I calculated the distance to the site's neighbours and change in volume per atom of 17 point defects in crystals that contain hafnium with PBEsol, using VASP, and collected the results in the following table.

```
crystal    crystal structure                                                             defect  mean distance to neighbours (Å)  change in volume (%)
Hf2TiVO8                  Cm                                                            12.5% N                           1.9459                 0.306
Ba2HfPbO6             P4/mmm                                         Ni-doped, cell of 40 atoms                           1.9604                -3.724
HfTiNi2O6                 R3                                         Fe-doped, cell of 40 atoms                           1.9771                -0.577
Ba2ZrHfO6             P4/mmm                                         Sn-doped, cell of 40 atoms                           2.0798                -0.224
ZrHf3O8                 Amm2                                          F-doped, cell of 24 atoms                           2.1322                 0.440
ZrHfGe2O8               P422                                         Nb-doped, cell of 48 atoms                           2.1622                -0.507
HfO2                P4_2/nmc                       25% N, −2% biaxial strain in the (001) plane                           2.1697                 0.190
HfTi3N4                 Cmmm                    8.33% Zr, +1% biaxial strain in the (001) plane                           2.1869                 0.989
Hf3W3C5                   Cm                                                              20% B                           2.2466                 1.991
Zr2Hf3N5                Immm                                                              10% C                           2.2534                 0.828
Hf4CN3                  Cmmm                                         Mo-doped, cell of 32 atoms                           2.2656                -0.851
Zr5HfN6                 C2/m                                                            8.33% C                           2.2682                 0.704
ZrHf2TiN4               Cmmm                                                            12.5% O                           2.2871                 0.122
Zr2HfTiN2               Amm2                                          S-doped, cell of 24 atoms                           2.3826                 3.580
HfSiS                 P4/nmm  Zr-doped, −1% biaxial strain in the (001) plane, cell of 24 atoms                           2.7069                 0.244
HfAu2                 I4/mmm                                         Nb-doped, cell of 27 atoms                           2.8854                -0.523
Zr3Hf2Al                 R32                                         Ta-doped, cell of 24 atoms                           3.0774                -0.918
```

The change in volume per atom ranged from -3.724 % for Ni-doped Ba2HfPbO6 to 3.580 % for S-doped Zr2HfTiN2. Sorting the crystals by change in volume per atom did not bring them into any recognisable order of distance to the site's neighbours.